For 13 crystals of space group Pbam, the table gives the band gap and formation energy as calculated with PBE using VASP 6.6.1. The column of mean atomic mass is taken from the formula of each crystal.

```
crystal	band gap (eV)	mean atomic mass (u)	formation energy (eV/atom)
Nb2Pd3Te8	0.19	117.4	-0.423
In3Pd5	0.00	109.6	-0.512
LuRuB4	0.00	53.2	-0.627
Mg3Pd5	0.00	75.6	-0.637
Nb2Pd3Se8	0.61	87.4	-0.641
Nb2Pd3S8	0.68	58.6	-0.717
Na2MnCl4	2.07	34.7	-1.525
HfCd2O4	1.37	66.8	-2.072
Ca2PbO4	1.47	50.2	-2.158
Ca2GeO4	2.65	31.0	-2.454
Ca2SnO4	2.71	37.6	-2.494
Sr2ZrO4	3.54	47.2	-3.125
Ca2HfO4	3.85	46.1	-3.284
```

Down one group of the periodic table, the band gap falls at every step: Nb2Pd3S8 0.68 eV, Nb2Pd3Se8 0.61 eV, Nb2Pd3Te8 0.19 eV. The formation energy mostly falls as the band gap rises across the table.

Nb2Pd3Te8 runs against this: its band gap is larger than that of LuRuB4 (0.19 eV against 0.00 eV), yet its formation energy is higher (-0.423 eV/atom against -0.627 eV/atom). Crystals that contain oxygen, 6 in number, average 2.60 eV in band gap. The remaining ones average 0.51 eV.